**Calculated shear modulus and Poisson's ratio of crystals that contain tin**

Below are calculated shear modulus and Poisson's ratio for 18 crystals that contain tin. The values come from PET-OMAD-S calculations run in UPET.

| crystal | structure | shear modulus (GPa) | Poisson's ratio |
|---|---|---|---|
| WSnSe4 | Imma | 18 | 0.2615 |
| ZrHfNi2Sn2 | P-4m2 | 70 | 0.2644 |
| Zn4SiSn3P8 | C2 | 39 | 0.2740 |
| Si2Sn | Cm | 32 | 0.2882 |
| SnPbTe2 | P4/mmm | 21 | 0.2893 |
| SnPbTeS | R3m | 23 | 0.2895 |
| GeSn2Se4 | C2/m | 20 | 0.3055 |
| Nb6SnSb | Pm-3 | 68 | 0.3132 |
| SiGeSnN4 | Cc | 72 | 0.3240 |
| LiSnSb | Cmc2_1 | 14 | 0.3245 |
| Sn3P4 | P6_3/m | 15 | 0.3282 |
| Ge4SnPb3 | I-42m | 15 | 0.3443 |
| ZrSnN2 | Ima2 | 26 | 0.3480 |
| Sn3N4 | P6_3 | 35 | 0.3546 |
| ZnPt6Sn | Fm-3m | 71 | 0.3568 |
| Si9SnC2 | Cm | 24 | 0.3850 |
| TiNi2Sn | Heusler | 40 | 0.3851 |
| In3Au2Sn | R-3m | 12 | 0.4134 |

There is no clear relation between Poisson's ratio and shear modulus in this table.